Below you'll find 17 crystals that contain bismuth with their density, band gap, formation energy and volume per atom. These are calculated values. The method was r2SCAN+D4, run in VASP.

```
crystal              density (g/cm³)  band gap (eV)  formation energy (eV/atom)  volume per atom (Å³)
Cd3Bi2S2Cl8 (C2/m)             4.681            3.0                     -1.0949                 26.08
BiSbS3 (R3m)                   5.593            0.8                     -0.3796                 25.35
AlGa3BiAs3 (Amm2)              5.639            0.0                     -0.3067                 24.66
Bi4SeS3Cl4 (Pm)                5.977            2.1                     -0.8282                 26.69
BiS2 (Pa-3)                    6.014            0.0                     -0.0933                 25.14
Bi2SeSCl2 (Pmc2_1)             6.043            2.1                     -0.8158                 27.48
BiS2 (P6_3/mmc)                6.246            0.0                      0.0031                 24.20
BiS2 (C2/m)                    6.274            1.3                     -0.4265                 24.09
BiSb3Te6 (Pm)                  6.609            0.4                     -0.1685                 33.67
InBiSe3 (R3m)                  6.785            1.1                     -0.5500                 27.44
Bi2Sb2Te3Se3 (C2/m)            6.829            0.2                     -0.2756                 31.16
BiSbTe3 (P2/m)                 6.922            0.5                     -0.2031                 34.24
BiSbBr2O2 (Imma)               7.034            1.9                     -1.3256                 20.56
Bi3SbTe6 (Pm)                  7.227            0.6                     -0.2387                 34.79
LiBiO2 (P4mm)                  7.378            1.8                     -1.5949                 13.95
Bi3Se4 (R-3m)                  7.631            0.0                     -0.3491                 29.31
Bi2O3 (Fd-3m)                  8.877            2.8                     -1.3243                 17.43
```

3 crystals in the table contain chlorine. Their mean band gap is 2.4 eV, against 0.8 eV for the others. Crystals with a higher formation energy mostly have a smaller band gap. It is a tendency, not a strict rule.

Compare BiSbTe3 with Bi3Se4. BiSbTe3 has the higher formation energy of the two, -0.2031 eV/atom against -0.3491 eV/atom. Its band gap is still larger, 0.5 eV against 0.0 eV. A further case is BiSb3Te6 next to AlGa3BiAs3. The formation energy is -0.1685 eV/atom for BiSb3Te6 and -0.3067 eV/atom for AlGa3BiAs3, which makes it higher for BiSb3Te6. The band gap of BiSb3Te6, at 0.4 eV, is still larger than that of AlGa3BiAs3, at 0.0 eV.